Films with (100) faces that contain oxygen: work function and density of states near the Fermi level

Calculated work function and density of states near the Fermi level are given for 12 films with (100) faces that contain oxygen, using r2SCAN as implemented in VASP 6.6.1.

| crystal | crystal structure | film | work function (eV) | DOS within 0.2 eV of the Fermi level (states/eV per atom) |
|---|---|---|---|---|
| ThAgPO(100) | P4/nmm | 5.9 Å | 3.44 | 0.19 |
| Ba2CuO3(100) | Immm | 9.4 Å | 2.72 | 0.24 |
| Sr2Cu3O5(100) | Cmmm | 5.8 Å | 3.87 | 0.29 |
| TiWO4(100) | Pmn2_1 | 4.3 Å | 4.25 | 0.33 |
| KLaNb2O6(100) | I-42m | 11.3 Å | 2.80 | 0.36 |
| NbO2(100) | C2/m | 12.2 Å | 2.73 | 0.40 |
| LaTiO3(100) | Pnma | 11.2 Å | 2.76 | 0.42 |
| TaMoO4(100) | Cmmm | 13.9 Å | 4.31 | 0.46 |
| CaCu2O3(100) | Pmmn | 6.1 Å | 3.96 | 0.71 |
| IrRuO4(100) | P-42_1m | 4.5 Å | 5.94 | 0.79 |
| Sr2AlO4(100) | I4/mmm | 9.4 Å | 5.01 | 0.90 |
| TiRuO4(100) | P-42_1m | 4.6 Å | 6.30 | 1.03 |

Work functions range from 2.72 eV for Ba2CuO3(100) to 6.30 eV for TiRuO4(100). Crystals with a higher density of states near the Fermi level tend to have a larger work function as well.

This does not hold for NbO2(100) and ThAgPO(100): NbO2(100) has the higher density of states near the Fermi level (0.40 states/eV per atom against 0.19 states/eV per atom), but its work function is smaller (2.73 eV against 3.44 eV). The trend is also broken by LaTiO3(100), whose density of states near the Fermi level (0.42 states/eV per atom) is higher than that of Sr2Cu3O5(100) (0.29 states/eV per atom) but whose work function (2.76 eV) is smaller than the 3.87 eV found for Sr2Cu3O5(100).